Consider 20 crystals that contain oxygen. For each of them, Poisson's ratio and Debye temperature were calculated with MACE-MPA-0, using MACE, and the results are collected in the table.

```
crystal     structure  Poisson's ratio  elastic Debye temperature (K)
Li2TaNbO6        P4/m             0.23                          599.5
Sc6In2O         Fm-3m             0.23                          382.7
HfSiGe2O8          Pm             0.25                          676.2
Sr2ZrHfO6      P2_1/c             0.26                          504.1
AlInB2O6          R-3             0.27                          729.6
HfSi2GeO8          P1             0.28                          638.3
Zr2TiSiO8        C2/m             0.29                          695.0
Al2GaInO6          R3             0.29                          637.6
YAl2InO6        P-3m1             0.29                          596.5
MgCdGe2O6          R3             0.30                          533.4
LaSeO            Cmce             0.32                          287.1
TiO2             C2/m             0.34                          589.2
IrRu3O8          Cmmm             0.35                          478.3
ZrGeO4         P4/nbm             0.35                          527.5
MgZn5O6          P31m             0.36                          412.7
ScIn3Cu4O8       C2/m             0.37                          337.4
Pt2PbO3          Cmmm             0.38                          196.9
LaYAu2O4        P-3m1             0.38                          241.0
MgZn3Cd4O8         P1             0.38                          305.5
AgBiO2           R-3m             0.40                          186.3
```

Next, set Poisson's ratio against Debye temperature. On the whole, the crystals with a higher Poisson's ratio are those with a lower Debye temperature. Zr2TiSiO8 runs against this trend. Its Poisson's ratio is higher than that of Sc6In2O (0.29 against 0.23), yet its Debye temperature is higher (695.0 K against 382.7 K).

Likewise, compare Al2GaInO6 with Sr2ZrHfO6. The Poisson's ratio of Al2GaInO6 is higher (0.29 versus 0.26), and still its Debye temperature of 637.6 K is higher than that of Sr2ZrHfO6, which is 504.1 K. Averaged over the 3 crystals that contain hafnium, the Poisson's ratio comes to 0.26, compared with 0.33 for the rest.